## Computed transverse speed of sound and Young's modulus, crystals that contain magnesium

Entries: 11 crystals that contain magnesium. Columns: transverse speed of sound and Young's modulus, as calculated with PBE+D3 in SIESTA 5.4.2.

| crystal | structure | transverse speed of sound (km/s) | Young's modulus (GPa) |
|---|---|---|---|
| MgHgS2 | P-4m2 | 1.707 | 40 |
| Mg2CdHg2S5 | I-4m2 | 1.710 | 40 |
| MgTe | zinc blende | 1.729 | 30 |
| Mg4TeSe3 | P-43m | 2.055 | 39 |
| Mg2SeS | R3m | 2.531 | 47 |
| MgTe | rock salt | 2.777 | 90 |
| CaMgGe | half-Heusler | 3.073 | 68 |
| Rb2CaMgF6 | Fm-3m | 3.083 | 86 |
| MgSe | rock salt | 3.280 | 108 |
| RbMgF3 | cubic perovskite | 3.326 | 107 |
| MgZnAl4O8 | F-43m | 4.848 | 240 |

The transverse speed of sound is highest for MgZnAl4O8 and lowest for MgHgS2, at 4.848 km/s and 1.707 km/s. As a rule, though not without exceptions, a crystal with a higher Young's modulus also has a higher transverse speed of sound. The comparison between MgHgS2 and MgTe (zinc blende) breaks the pattern. The Young's modulus is 40 GPa for MgHgS2 and 30 GPa for MgTe (zinc blende), but the transverse speed of sound of MgHgS2, 1.707 km/s, is lower than the 1.729 km/s found for MgTe (zinc blende). Crystals that contain sulfur, 3 in all, show a mean transverse speed of sound of 1.983 km/s. For the others the mean is 3.021 km/s.